This table holds calculated mean nearest-neighbour distance and density of states near the Fermi level for 10 films with (100) faces that contain tellurium, obtained with PBEsol in the unnamed plane-wave code.

\begin{tabular}{lrrrr}
\hline
crystal & crystal structure & film & mean nearest-neighbour distance (Å) & DOS within 0.2 eV of the Fermi level (states/eV per atom) \\
\hline
FeCoTe2(100) & Imm2 & 7.9 Å & 2.4352 & 0.82 \\
Cu2SnTe3(100) & Imm2 & 8.6 Å & 2.5499 & 0.61 \\
Cu3SbTe4(100) & I-42m & 6.0 Å & 2.5745 & 0.49 \\
TlCu2Te2(100) & I4/mmm & 5.9 Å & 2.6691 & 0.43 \\
Te3S2(100) & – & 11 Å, S at the surface & 2.7010 & 0.59 \\
TiZnTe4(100) & P2/m & 11.8 Å & 2.7236 & 0.54 \\
Nb2Te3(100) & C2/m & 18.6 Å & 2.7640 & 0.57 \\
HfGeTe(100) & P4/nmm & 7.7 Å & 2.7733 & 0.29 \\
Hf5Ge3Pb2Te5(100) & – & 10 Å, Pb at the surface & 2.8584 & 0.35 \\
In2Te(100) & C2/m & 12.9 Å & 2.9884 & 0.34 \\
\hline
\end{tabular}

Crystals with a larger mean nearest-neighbour distance mostly had a lower density of states near the Fermi level. One exception was Nb2Te3(100): its mean nearest-neighbour distance was larger than that of TlCu2Te2(100) (2.7640 Å against 2.6691 Å), yet its density of states near the Fermi level was higher (0.57 states/eV per atom against 0.43 states/eV per atom). A close match in mean nearest-neighbour distance between Nb2Te3(100) and HfGeTe(100), 2.7640 Å and 2.7733 Å, did not carry over to the density of states near the Fermi level, which was 0.57 states/eV per atom and 0.29 states/eV per atom. The density of states near the Fermi level ranged from 0.29 states/eV per atom for HfGeTe(100) to 0.82 states/eV per atom for FeCoTe2(100).